# Table of band gaps, crystals of space group F-43m that contain oxygen

This table holds calculated band gaps for 7 crystals of space group F-43m that contain oxygen. The calculations used rSCAN as implemented in VASP 6.6.1. Structures: relaxed with r2SCAN before these calculations. Unlike the other columns, the mean atomic mass follows directly from the formula.

```
crystal     band gap (eV)  mean atomic mass (u)
ZnIn4CdO8           1.663                 54.65
ZnGa4CdO8           2.615                 41.76
ZnAl4CdO8           3.908                 29.55
LaNbAlPbO6          0.000                 56.20
BaNaNbBiO6          0.000                 55.82
BaSrZrTiO6          2.843                 46.00
Sc4ZnCdO8           3.618                 34.69
```

Along ZnAl4CdO8 3.908 eV, ZnGa4CdO8 2.615 eV, ZnIn4CdO8 1.663 eV, one element moves down its group and the band gap drops each time. In most cases, the mean atomic mass is lower where the band gap is larger. Compare BaSrZrTiO6 and ZnGa4CdO8: band gap 2.843 eV against 2.615 eV, mean atomic mass 46.00 u against 41.76 u. Despite the larger band gap, BaSrZrTiO6 has the higher mean atomic mass. The mean band gap is 2.951 eV among the 4 crystals that contain cadmium and 0.948 eV among the others.